Table of density of states near the Fermi level, surface energy and work function for films with (11-20) faces that contain nitrogen

Here are the density of states near the Fermi level, surface energy and work function of 19 films with (11-20) faces that contain nitrogen, as obtained from PBE calculations with GPAW.

```
crystal	crystal structure	film	DOS within 0.2 eV of the Fermi level (states/eV per atom)	surface energy (J/m²)	work function (eV)
Ru2N(11-20)	R-3m	6.9 Å	1.104	1.13	5.549
NbMoN2(11-20)	P-6m2	5.9 Å	0.527	1.68	3.983
HfTaN2(11-20)	P-6m2	6.1 Å	0.436	2.29	4.018
Nb3VC2N2(11-20)	P-6m2	5.4 Å	0.452	1.55	3.418
TaNbN2(11-20)	P-6m2	4.4 Å	0.862	3.01	3.995
Nb2CN(11-20)	P3m1	6.6 Å	0.567	1.44	3.744
Ca2N(11-20)	R-3m	5.4 Å	0.626	0.87	2.423
AlWCN(11-20)	P3m1	4.7 Å	0.434	1.71	4.009
NbVN2(11-20)	P3m1	7.8 Å	0.560	1.34	3.868
Ti2CN(11-20)	R-3m	4.5 Å	0.411	3.28	3.864
TiMoHN(11-20)	R3m	4.4 Å	0.596	2.23	3.397
TiMoN2(11-20)	P-6m2	4.3 Å	0.822	2.08	3.868
TaN(11-20)	WC type	5.9 Å	0.578	3.03	4.376
ZrMoN2(11-20)	P-6m2	3.7 Å	0.653	1.36	3.138
Ti2BrN(11-20)	P-6m2	4.6 Å	0.912	0.55	3.405
ZnSnN2(11-20)	P-6m2	7.4 Å	0.271	0.86	4.473
HfMoN2(11-20)	P-6m2	3.6 Å	0.654	1.42	3.164
NbN(11-20)	WC type	7.4 Å	0.567	2.85	4.038
ZrTaCN(11-20)	P3m1	7.9 Å	0.463	2.93	3.684
```

- There is no clear trend between the work function and the surface energy here.
- A close match in work function does not mean a close surface energy. NbVN2(11-20) and Ti2CN(11-20) have 3.868 eV and 3.864 eV, but 1.34 J/m² and 3.28 J/m².
- Ru2N(11-20) has the largest work function in the table at 5.549 eV, and Ca2N(11-20) the smallest work function at 2.423 eV.